Here we have 13 sulfur-doped crystals, and for each one the table lists the substitution energy and density of states near the Fermi level, which we calculated with PBEsol in Quantum ESPRESSO 7.5.

| crystal | crystal structure | defect | substitution energy (eV) | DOS within 0.4 eV of the Fermi level (states/eV per atom) |
|---|---|---|---|---|
| ZrN | rock salt | S-doped, cell of 32 atoms | 2.3 | 0.320 |
| Ti4C3N | R-3m | S-doped, cell of 32 atoms | 2.2 | 0.231 |
| HfTiN2 | Pmmm | S-doped, +0.5% biaxial strain in the (100) plane, cell of 32 atoms | 2.2 | 0.373 |
| NbN | WC type | S-doped, cell of 36 atoms | 2.1 | 0.115 |
| MoN | P6_3/mmc | S-doped, cell of 32 atoms | 2.1 | 0.449 |
| Ti2InN | P6_3/mmc | S-doped, cell of 32 atoms | 2.0 | 0.537 |
| NbMo3CN3 | P3m1 | S-doped, cell of 32 atoms | 1.7 | 0.398 |
| Zr3CN | R3c | S-doped, cell of 30 atoms | 0.8 | 0.590 |
| Sc3Te3N | P-62m | S-doped, cell of 28 atoms | 0.6 | 0.265 |
| Ta2W3CN4 | P-6m2 | S-doped, cell of 40 atoms | 0.5 | 0.370 |
| TlMo6Se8 | R-3 | S-doped, cell of 30 atoms | -0.5 | 0.530 |
| CaZn2Sb2 | P-3m1 | S-doped, cell of 30 atoms | -0.6 | 0.176 |
| Zr2AlC | P6_3/mmc | S-doped, cell of 32 atoms | -1.1 | 0.409 |

Among these crystals, S-doped ZrN has the highest substitution energy, 2.3 eV, while S-doped Zr2AlC has the lowest, -1.1 eV. If you try to match substitution energy against density of states near the Fermi level, nothing systematic comes out here. Take the 10 crystals that contain nitrogen. Their mean substitution energy is 1.7 eV. For the remaining crystals it's -0.7 eV. These are neutral defects. Their energies are given for exchanging atoms with the pure elements.